Density and volume per atom in crystals of space group Pnma

Calculated with r2SCAN in VASP 6.6.1: density and volume per atom of 15 crystals of space group Pnma. The formula alone gives the mean atomic mass. It is not an output of the calculations.

| crystal | mean atomic mass (u) | density (g/cm³) | volume per atom (Å³) |
|---|---|---|---|
| HfPtSi | 133.9 | 13.931 | 15.96 |
| WP | 107.4 | 12.253 | 14.56 |
| HfO2 | 70.2 | 11.924 | 9.77 |
| RuGe | 86.8 | 9.795 | 14.72 |
| AlPd | 66.7 | 7.713 | 14.36 |
| LiTa2O5 | 56.1 | 7.384 | 12.62 |
| TiNiGe | 59.7 | 7.224 | 13.73 |
| VCoSi | 46.0 | 6.489 | 11.77 |
| TlPbBr3 | 130.3 | 6.388 | 33.86 |
| YGaO3 | 41.3 | 6.224 | 11.03 |
| ScGaO3 | 32.5 | 5.358 | 10.08 |
| AgPSe | 72.6 | 5.308 | 22.71 |
| LiNb2O5 | 34.1 | 4.222 | 13.41 |
| Cs2PO3F | 52.0 | 4.132 | 20.89 |
| LiV2O5 | 23.6 | 3.349 | 11.70 |

33.86 Å³ for TlPbBr3 is the largest volume per atom listed. The smallest is 9.77 Å³, for HfO2. Mostly, the volume per atom is larger in crystals whose mean atomic mass is higher. The tendency does not always hold. For HfO2, the mean atomic mass is higher than for LiNb2O5 (70.2 u against 34.1 u), and still its volume per atom is smaller (9.77 Å³ against 13.41 Å³). The same break shows for WP against Cs2PO3F. With the higher mean atomic mass, 107.4 u against 52.0 u, WP still has a volume per atom that is smaller, 14.56 Å³ against 20.89 Å³. Only one element changes in the series LiV2O5 11.70 Å³, LiNb2O5 13.41 Å³, LiTa2O5 12.62 Å³. The volume per atom does not move in one direction down the group.